### Values of change in volume per atom and substitution energy in point defects in crystals that contain zirconium

The change in volume per atom and substitution energy in this table rest on calculations with PET-MAD-S 1.6 in UPET 0.3.1 and cover 12 point defects in crystals that contain zirconium.

```
crystal,crystal structure,defect,change in volume (%),substitution energy (eV)
ZrN,rock salt,"F-doped, cell of 32 atoms",1.03,0.01
Zr5HfN6,P-1,"Pb-doped, cell of 24 atoms",3.20,6.32
ZrHfN2,P4/mmm,"C-doped, cell of 32 atoms",0.53,1.30
Zr2Ti3N5,R-3m,"Bi-doped, cell of 40 atoms",1.87,7.67
Zr4HfC2N3,R3m,"F-doped, cell of 30 atoms",0.34,-2.94
Zr5Al2C3,R-3m,"B-doped, cell of 30 atoms",0.93,1.39
Zr3HfCN3,P3m1,"F-doped, cell of 32 atoms",0.19,-3.03
ZrTe,WC type,"P-doped, cell of 36 atoms",-1.15,-0.50
Zr2Al4C5,R-3m,"B-doped, cell of 33 atoms",1.14,2.47
ZrO2,P4_2/nmc,"Ba-doped, cell of 48 atoms",3.36,6.95
Zr2SN2,C2/m,"As-doped, +2.4% biaxial strain in the (11-20) plane, cell of 35 atoms",0.36,2.60
Zr2CS,P6_3/mmc,"Ti-doped, cell of 32 atoms",-1.17,0.53
```

No crystal here exceeds Bi-doped Zr2Ti3N5 in substitution energy (7.67 eV), and none falls below F-doped Zr3HfCN3 (-3.03 eV). A higher substitution energy generally goes along with a larger change in volume per atom in this table, although the trend is not strict. Against the trend, the change in volume per atom of As-doped Zr2SN2 is smaller than that of F-doped ZrN, 0.36 % against 1.03 %, although its substitution energy is higher, 2.60 eV against 0.01 eV. The mean substitution energy is -0.32 eV for the 5 crystals that contain carbon and 3.48 eV for all other entries. These energies describe neutral defects. The pure elements serve as the source and sink for exchanged atoms.